# Formation energy, density and mean nearest-neighbour distance in a set of crystals that contain carbon

Using GPAW with PBE, the formation energy, density and mean nearest-neighbour distance of 16 crystals that contain carbon were calculated, and they are listed in the following table. The mean atomic mass was not calculated with the method above. It follows from the chemical formula.

| crystal | structure | formation energy (eV/atom) | density (g/cm³) | mean nearest-neighbour distance (Å) | mean atomic mass (u) |
|---|---|---|---|---|---|
| Mg3B5C | Amm2 | −0.114 | 2.78 | 1.961 | 15.4 |
| Ge3Sn8C3 | Cm | 0.712 | 5.91 | 2.334 | 86.0 |
| SnCO4 | P4/nbm | −0.921 | 6.18 | 1.556 | 32.5 |
| Si3Ge5C2 | Cm | 0.345 | 4.46 | 2.150 | 47.1 |
| SiCO4 | P4/nbm | −0.857 | 4.14 | 1.525 | 17.3 |
| Hf3NbC4 | Pm-3m | −0.899 | 11.46 | 2.305 | 84.6 |
| Si3GeSnC3 | Pm | 0.325 | 4.52 | 1.994 | 39.0 |
| HfTaSnC | Pmm2 | 0.575 | 10.11 | 2.314 | 122.5 |
| SnGeSiC | R3m | 0.374 | 5.04 | 2.114 | 57.9 |
| Si16GeC3 | P1 | 0.148 | 2.72 | 2.117 | 27.9 |
| Si4GeC | Imm2 | 0.298 | 3.13 | 2.197 | 32.8 |
| Si8Ge3C3 | Cm | 0.440 | 3.40 | 2.098 | 34.2 |
| TiMoC | I-4m2 | −0.433 | 6.64 | 2.048 | 51.9 |
| HfVAlC | P3m1 | −0.549 | 7.77 | 2.303 | 67.1 |
| Hf3TaC4 | Pm-3m | −0.926 | 13.00 | 2.303 | 95.6 |
| ZrTa4C5 | Immm | −0.729 | 12.61 | 2.243 | 87.5 |

The mean atomic mass and the mean nearest-neighbour distance tend to rise together: a higher mean atomic mass usually goes with a larger mean nearest-neighbour distance. Si3GeSnC3 and Si16GeC3 break the pattern. The mean atomic mass is 39.0 u for Si3GeSnC3 and 27.9 u for Si16GeC3, yet the mean nearest-neighbour distance of Si3GeSnC3, 1.994 Å, is smaller than the 2.117 Å of Si16GeC3. The tendency also fails for TiMoC and Si4GeC. Although TiMoC has the higher mean atomic mass, 51.9 u against 32.8 u for Si4GeC, its mean nearest-neighbour distance of 2.048 Å is smaller than that of Si4GeC, which is 2.197 Å. The mean nearest-neighbour distance ranges from 1.525 Å for SiCO4 to 2.334 Å for Ge3Sn8C3.

Calculations of this kind cannot tell whether every crystal in this list can actually be made. Some are known only on paper.